This table gives the density, formation energy, mean nearest-neighbour distance and Fermi velocity of 6 crystals that contain tin. The values are results of calculations with PBE in GPAW.

| crystal | structure | density (g/cm³) | formation energy (eV/atom) | mean nearest-neighbour distance (Å) | mean Fermi velocity (×10⁵ m/s) |
|---|---|---|---|---|---|
| InAgSn | P3m1 | 7.93 | 0.0522 | 2.986 | 9.7 |
| InCuSnBi | P3m1 | 8.09 | 0.0739 | 2.816 | 8.3 |
| CuAgPdSn | F-43m | 9.82 | −0.1324 | 2.793 | 9.8 |
| GaIr2Sn | P-6m2 | 13.00 | −0.1781 | 2.619 | 5.3 |
| ZnFeNiSn | P4mm | 8.56 | 0.0794 | 2.595 | 3.0 |
| HfGeSnC | Pmm2 | 7.50 | 0.3420 | 2.305 | 4.2 |

On the whole, the formation energy is lower where the density is higher. This is a tendency, not a law. ZnFeNiSn is an exception. Its density is higher than that of InAgSn (8.56 g/cm³ against 7.93 g/cm³). Yet its formation energy, 0.0794 eV/atom, is higher than that of InAgSn, 0.0522 eV/atom. Of all entries, HfGeSnC has the highest formation energy (0.3420 eV/atom). At the other end stands GaIr2Sn, with −0.1781 eV/atom.